### Notes on crystals of space group Pmm2: minimum direct gap, formation energy and effective electron mass

Below you find the minimum direct gap, formation energy and effective electron mass for 18 crystals of space group Pmm2. The numbers are calculated values. We used PBEsol in VASP.

```
crystal        minimum direct gap (eV)  formation energy (eV/atom)  electron mass (mₑ)
BaZrHfPbO6                        3.74                     -3.0352                0.57
TaNbO5                            2.58                     -2.8295                0.61
KNaHf4Bi2O12                      3.49                     -2.7734                0.52
Mg2ScNbO6                         2.73                     -2.7216                0.48
Nb2O5                             2.09                     -2.7204                0.56
NaZr2BiO6                         3.37                     -2.6553                0.50
Sr2NbSbO6                         1.30                     -2.4632                1.88
Mg2TiSnO6                         2.32                     -2.3257                0.46
TiPbBi2O6                         1.51                     -1.6950                0.55
Sc7GaN8                           2.31                     -1.5556                1.85
Cs2Pb2IBr2Cl3                     1.52                     -1.4209                0.26
Mg3Cd3SeS5                        0.95                     -0.9631                0.25
MgBeCd2Se4                        1.39                     -0.7431                0.13
SrCdAsI                           1.26                     -0.7284                0.20
AlCuSeS                           1.03                     -0.7038                0.17
Cd6Te2SeS3                        0.47                     -0.5021                0.06
BeCd2HgSe4                        0.40                     -0.4843                0.06
B4SbAsP2                          0.73                     -0.0488                0.30
```

Crystals with a higher formation energy tend to have a smaller effective electron mass. Take Sc7GaN8 and Mg2ScNbO6. The formation energy of Sc7GaN8 is higher, -1.5556 eV/atom against -2.7216 eV/atom. But its effective electron mass is larger, 1.85 mₑ against 0.48 mₑ. Among the crystals that contain selenium, 5 in all, the mean effective electron mass is 0.13 mₑ. Among the others it is 0.67 mₑ.